# Mean nearest-neighbour distance and formation energy of crystals of space group Pmmn

The mean nearest-neighbour distance and formation energy in this table come from PET-OMat-S calculations in UPET 0.3.1 and cover 16 crystals of space group Pmmn.

| crystal | mean nearest-neighbour distance (Å) | formation energy (eV/atom) |
|---|---|---|
| Ag3Sb | 2.9912 | 0.02 |
| Ti2SiC | 2.1888 | -0.60 |
| ZrTiSi4 | 2.5459 | -0.59 |
| Zr2SiC | 2.3735 | -0.69 |
| HfTaN2 | 2.2272 | -1.45 |
| InAu3 | 2.9518 | -0.14 |
| NbNi3 | 2.5322 | -0.29 |
| AgAu | 2.9118 | -0.05 |
| NiSi | 2.3525 | -0.46 |
| Sc4GaInN6 | 2.2107 | -1.23 |
| Ni3Mo | 2.5166 | -0.10 |
| TiTaSiGe | 2.5779 | -0.34 |
| ZrTiGe2 | 2.6753 | -0.55 |
| CoCu2Sn | 2.5837 | 0.09 |
| Ag3Sn | 2.9790 | -0.02 |
| Hf2SiC | 2.3425 | -0.68 |

Crystals with a higher formation energy mostly have a larger mean nearest-neighbour distance as well, though not in every case. One exception is Ni3Mo: its formation energy is higher than that of ZrTiGe2 (-0.10 eV/atom against -0.55 eV/atom), yet its mean nearest-neighbour distance is smaller (2.5166 Å against 2.6753 Å). Formation energy ranges from -1.45 eV/atom for HfTaN2 up to 0.09 eV/atom for CoCu2Sn. For the crystals that contain silver, 3 in all, the formation energy averages -0.02 eV/atom. For the remaining ones it averages -0.54 eV/atom. Down the group there is no simple trend in formation energy: Ti2SiC -0.60 eV/atom, Zr2SiC -0.69 eV/atom, Hf2SiC -0.68 eV/atom.